Calculations with PBEsol in VASP gave maximum shift of a host atom, maximum atomic spin moment and outward shift of the neighbours for 10 point defects in crystals that contain silicon, as tabulated below.

```
crystal,crystal structure,defect,max. shift of a host atom (Å),max. spin moment of an atom (μB),mean outward shift of neighbours (Å)
Ni6SiGe,P4/mmm,"Ni-on-Ge antisite, cell of 32 atoms",0.02,0.596,-0.01
CoNiSi4,R-3m,"Co-on-Si antisite (4-fold site), cell of 24 atoms",0.06,1.196,0.04
Si3N4,P6_3/m,"N vacancy (site 1 of 2), cell of 41 atoms",0.09,0.102,-0.09
Co2NiRuSi8,I4/mmm,"Co-on-Si antisite, cell of 24 atoms",0.11,0.331,-0.01
CaLi2SiO4,I-42m,"Ca-on-Li antisite, cell of 32 atoms",0.24,0.166,0.23
SiGe2SnO8,Imm2,"Ge vacancy (site 2 of 2), cell of 35 atoms",0.27,0.683,0.10
Si4SeN4O,Cm,"N vacancy (site 2 of 2), cell of 29 atoms",0.27,0.150,-0.10
CeCoSi,P4/nmm,"Ce-on-Co antisite, cell of 24 atoms",0.39,0.441,0.38
SrSiN2,P2_1/c,"Si vacancy, cell of 31 atoms",0.55,0.508,0.25
Si3Ge3N8,Cc,"Ge vacancy (site 3 of 3), cell of 27 atoms",0.86,0.336,0.29
```

The Ce-on-Co antisite in CeCoSi has the largest outward shift of the neighbours, 0.38 Å, and the N vacancy in Si4SeN4O the smallest, -0.10 Å. Maximum shift of a host atom generally follows outward shift of the neighbours: crystals whose outward shift of the neighbours is larger mostly have a larger maximum shift of a host atom.

The Co-on-Si antisite in CoNiSi4 and the N vacancy in Si4SeN4O run against this tendency. The Co-on-Si antisite in CoNiSi4 has the larger outward shift of the neighbours, 0.04 Å against -0.10 Å, yet its maximum shift of a host atom is smaller: 0.06 Å against 0.27 Å. Averaged over the 3 crystals that contain nickel, outward shift of the neighbours is 0.01 Å. Over the other crystals it is 0.15 Å.